Films with (001) faces: ionisation energy, band gap and electron affinity

I ran PBE+D3(BJ) calculations in GPAW 26.7.0 on 6 films with (001) faces, and the table below collects their ionisation energy, band gap and electron affinity. I used structures that had already been relaxed with PBE.

| crystal | crystal structure | film | ionisation energy (eV) | band gap (eV) | electron affinity (eV) |
|---|---|---|---|---|---|
| GeO2(001) | P4_2/mnm | 4.4 Å | 6.94 | 0.571 | 6.370 |
| SiO2(001) | rutile | 8.1 Å | 6.83 | 2.501 | 4.325 |
| Ge3SeO5(001) | – | 11 Å, Se at the surface | 6.32 | 1.247 | 5.073 |
| AlInO3(001) | C2/m | 17.6 Å | 6.30 | 0.868 | 5.437 |
| SnO2(001) | rutile | 9.7 Å | 6.25 | 0.285 | 5.966 |
| RbF(001) | rock salt | 5.7 Å | 5.62 | 4.716 | 0.900 |

The largest band gap in the table belongs to RbF(001), at 4.716 eV, and the smallest to SnO2(001), at 0.285 eV. I see a tendency for a larger band gap to go with a smaller electron affinity. It is not without exceptions. I note an exception in GeO2(001) and SnO2(001). The band gap is 0.571 eV for GeO2(001) and 0.285 eV for SnO2(001), and the electron affinity is 6.370 eV and 5.966 eV, so the electron affinity of GeO2(001) is larger.